# Summary of bulk modulus, minimum optical phonon frequency and density for crystals of space group C2/m

Using SevenNet with SevenNet-l3i5, we calculated the bulk modulus, minimum optical phonon frequency and density of 16 crystals of space group C2/m. The table summarizes the values. The mean atomic mass in the table is not a result of the calculations. It follows directly from the formula.

| crystal | bulk modulus (GPa) | min. optical phonon at Γ (cm⁻¹) | density (g/cm³) | mean atomic mass (u) |
|---|---|---|---|---|
| LiFeS2O8 | 29.9 | -100.96 | 2.9 | 21.2 |
| MgAl4SnO8 | 162.9 | -117.52 | 4.2 | 27.1 |
| Li2Al3AuO6 | 141.8 | 85.22 | 5.1 | 32.3 |
| Ti2TaVC4 | 269.9 | 124.64 | 7.6 | 47.0 |
| AlIn6N7 | 142.6 | -249.40 | 7.7 | 58.1 |
| Co5Cu | 177.4 | 99.00 | 9.0 | 59.7 |
| Zr4HfN5 | 243.7 | 108.90 | 8.4 | 61.3 |
| Sr2HfMoN4 | 151.3 | -165.20 | 7.6 | 63.2 |
| Ta2Nb3C5 | 307.7 | 76.12 | 10.2 | 70.1 |
| W2MoSi6 | 214.7 | 102.34 | 8.5 | 70.2 |
| V2PtP2Br2 | 83.8 | 70.46 | 6.3 | 74.1 |
| Fe3Co2Pd5 | 171.0 | -38.28 | 9.9 | 81.8 |
| Nb2As3 | 92.6 | 72.55 | 7.1 | 82.1 |
| Lu3In2N5 | 174.2 | 91.01 | 10.3 | 82.5 |
| TaW3Si6Ge2 | 213.5 | 77.97 | 10.1 | 87.2 |
| CoAu2Rh | 182.8 | 54.68 | 14.8 | 138.9 |

The bulk modulus and the density mostly move in the same direction. A crystal with a higher bulk modulus usually also has a higher density. Compare Ti2TaVC4 and Lu3In2N5: the bulk modulus is higher for Ti2TaVC4 (269.9 GPa as opposed to 174.2 GPa), yet the density of Ti2TaVC4 is lower, at 7.6 g/cm³ against 10.3 g/cm³.

Another exception is MgAl4SnO8 compared with Nb2As3. The bulk modulus of MgAl4SnO8 is higher, at 162.9 GPa versus 92.6 GPa, but its density (4.2 g/cm³) is lower than that of Nb2As3 (7.1 g/cm³). The highest bulk modulus in the table belongs to Ta2Nb3C5 (307.7 GPa), and the lowest belongs to LiFeS2O8 (29.9 GPa).

The phonon table lists imaginary frequencies as negative numbers. A structure with one or more of them is not stable in the form shown. The calculations do not establish that every crystal here can be made, and a few exist only on paper.